The table below lists the formation energy and volume per atom of 10 crystals of space group Pm, which I calculated with r2SCAN in the unnamed code. The mean atomic mass did not need a calculation and simply followed from the chemical formula.

| crystal | mean atomic mass (u) | formation energy (eV/atom) | volume per atom (Å³) |
|---|---|---|---|
| HfTi2RuO8 | 42 | −2.836 | 11.0 |
| Sc4GaInN6 | 37 | −1.432 | 11.3 |
| HfTi2TaO8 | 49 | −3.318 | 11.4 |
| Ni3PdIr4Si5Ge3 | 88 | −0.509 | 14.1 |
| PdPt3Si4 | 100 | −0.654 | 15.0 |
| Hf2Ti5IrSi8 | 63 | −0.716 | 15.1 |
| ZrNbW2Si4 | 83 | −0.341 | 15.3 |
| Si4Ge3Sn4C5 | 54 | 0.466 | 17.0 |
| Zr2As3PS12 | 46 | −0.644 | 27.0 |
| AlInSbAs | 85 | −0.344 | 28.7 |

Crystals with a larger volume per atom mostly had a higher formation energy as well. One exception was Hf2Ti5IrSi8: its volume per atom was larger than that of Ni3PdIr4Si5Ge3 (15.1 Å³ against 14.1 Å³), yet its formation energy was lower (−0.716 eV/atom against −0.509 eV/atom). The volume per atom ranged from 11.0 Å³ for HfTi2RuO8 up to 28.7 Å³ for AlInSbAs. Averaged over the 3 crystals that contain hafnium, the volume per atom was 12.5 Å³. For the others the mean was 18.3 Å³.